# Surface energy and minimum direct gap of films with (11-20) faces that contain nitrogen

Here we have 7 films with (11-20) faces that contain nitrogen, and for each one the table lists the surface energy and minimum direct gap, all calculated with LDA in Quantum ESPRESSO.

\begin{tabular}{lrrrr}
\hline
crystal & crystal structure & film & surface energy (J/m²) & minimum direct gap (eV) \\
\hline
ScAlN2(11-20) & R3m & 6.5 Å & 1.739 & 2.05 \\
GaInN2(11-20) & P3m1 & 10.0 Å & 1.549 & 0.77 \\
AlGaPN(11-20) & P3m1 & 5.2 Å & 0.911 & 1.46 \\
Al2PN(11-20) & P3m1 & 5.2 Å & 0.897 & 1.54 \\
In3As2N(11-20) & P3m1 & 8.0 Å & 0.415 & 0.56 \\
NaCNO(11-20) & R3m & 3.5 Å & 0.266 & 5.07 \\
GaInAsN(11-20) & R3m & 3.6 Å & 0.146 & 1.53 \\
\hline
\end{tabular}

If we look down the surface energy column, ScAlN2(11-20) has the highest surface energy, 1.739 J/m², while GaInAsN(11-20) has the lowest surface energy, 0.146 J/m². Knowing the minimum direct gap of one of these crystals wouldn't let us guess its surface energy with any confidence. In minimum direct gap, Al2PN(11-20) and GaInAsN(11-20) are almost level, 1.54 eV against 1.53 eV. In surface energy they are clearly apart, 0.897 J/m² against 0.146 J/m².